Each row of the table belongs to one of 9 films with (010) faces and shows its band gap and electron affinity, as VASP calculates them with revTPSS. Before these calculations, the crystal structures were relaxed with PBEsol.

| crystal | crystal structure | film | band gap (eV) | electron affinity (eV) |
|---|---|---|---|---|
| Ga3In2SbAs4(010) | Cm | 6.3 Å | 0.23 | 4.68 |
| In3Sb2P(010) | Imm2 | 13.4 Å | 0.49 | 4.10 |
| SnSiO4(010) | Cmmm | 16.1 Å | 1.63 | 5.50 |
| SnS(010) | Pnma | 8.0 Å | 1.15 | 3.97 |
| Al4Ga3In2N9(010) | – | 14 Å, In at the surface | 0.33 | 4.14 |
| Y2Sc2InN5(010) | Immm | 7.0 Å | 0.71 | 2.87 |
| Al3SbAs2(010) | Imm2 | 18.6 Å | 0.52 | 4.39 |
| Pb5SeS4(010) | Immm | 8.9 Å | 0.90 | 3.47 |
| Si2GeN4(010) | P2_1/m | 7.4 Å | 1.24 | 4.61 |

Across the table, the electron affinity and the band gap vary without any evident connection.